Calculated volume per atom, minimum optical phonon frequency and density of crystals of three elements

The calculations used HSE06 as implemented in the unnamed plane-wave code. They were carried out for 13 crystals of three elements. The table gives the resulting volume per atom, minimum optical phonon frequency and density.

```
crystal,volume per atom (Å³),min. optical phonon at Γ (cm⁻¹),density (g/cm³)
TiMo2N (P4/nmm),12.6,109.8,8.383
La3YO (Pm-3m),28.1,95.2,6.174
TiVC2 (R-3m),9.3,228.9,5.505
Al3Ni2Rh (P-3m1),12.3,132.5,6.769
ScIn3N4 (P-43m),15.2,123.7,6.090
Al3Ni2Ru (P-3m1),12.3,152.0,6.762
BaZn2Ni (R3m),23.2,39.7,5.856
WMoO6 (P4/n),13.8,-225.0,5.665
Ni6Cu2C (Fm-3m),10.3,127.1,8.783
Mg3CdTe4 (P-43m),34.1,47.1,4.231
V2AlC (R-3m),11.9,179.7,4.931
NbW4Mo (C2/m),16.0,153.4,15.972
GaAu5P (P4/mmm),17.8,28.8,14.432
```

No crystal in the table exceeds the density of NbW4Mo, which is 15.972 g/cm³. None falls below that of Mg3CdTe4, which is 4.231 g/cm³. Sorting the crystals by density does not put them in any clear order of volume per atom. The density in g/cm³ is 1.6605 times a quotient. The numerator is the mean atomic mass in u. The denominator is the volume per atom in Å³. Negative entries in the phonon table stand for imaginary frequencies. An imaginary frequency means that the structure is not stable in this form.